# A table of Debye temperature, longitudinal speed of sound and shear modulus for crystals that contain scandium

In this example we computed the Debye temperature, longitudinal speed of sound and shear modulus of 20 crystals that contain scandium. Every calculation used PBEsol and was run in VASP 6.6.1.

```
crystal,structure,elastic Debye temperature (K),longitudinal speed of sound (km/s),shear modulus (GPa)
Sc3GaN4,Cm,551,7.5,63
Sc2Sn2O7,C2/m,398,6.0,39
Sc2CuAg,P4/mmm,311,4.9,36
ScRh3,Cu3Au type,415,5.8,94
YScN2,P4/nmm,723,8.4,139
CuScO2,R-3m,455,6.7,46
Sc2AlInN4,R3m,738,8.4,135
ScOs2,P6_3/mmc,289,4.9,69
MgScInC2,P-4m2,395,5.7,39
Sc3PbS4,Pm-3m,380,5.5,48
Sc5GaN6,C2/m,814,9.2,144
ScAlIn2N4,Cm,619,7.3,116
ScTiN2,P4/mmm,945,10.1,191
Sc2AsPO8,I-4m2,644,8.0,76
YSc2AlN4,P2/m,787,9.0,138
Sc2AgAsSe2,I-4m2,137,3.8,6
ScAgS2,P3m1,266,4.9,21
YScS2,P4/mmm,429,6.3,51
ScAl3Ga2N6,C2/m,885,9.4,167
Na2ScH4ClO4,P4/nmm,350,4.8,13
```

- The shear modulus was highest for ScTiN2 at 191 GPa and lowest for Sc2AgAsSe2 at 6 GPa.
- As a rule, a higher longitudinal speed of sound went along with a higher shear modulus in this table. The rule was a tendency, and it had exceptions.
- The trend breaks for Sc2Sn2O7 and ScOs2. Although the longitudinal speed of sound of Sc2Sn2O7 is higher (6.0 km/s, compared with 4.9 km/s for ScOs2), the shear modulus of Sc2Sn2O7 is lower (39 GPa, compared with 69 GPa).
- Likewise, Sc3GaN4 had a higher longitudinal speed of sound than ScRh3 (7.5 km/s versus 5.8 km/s). Its shear modulus, however, was lower: we obtained 63 GPa for Sc3GaN4 and 94 GPa for ScRh3.
- We split the table into two groups. The 8 crystals that contain nitrogen had a mean shear modulus of 137 GPa, and the rest had a mean of 45 GPa.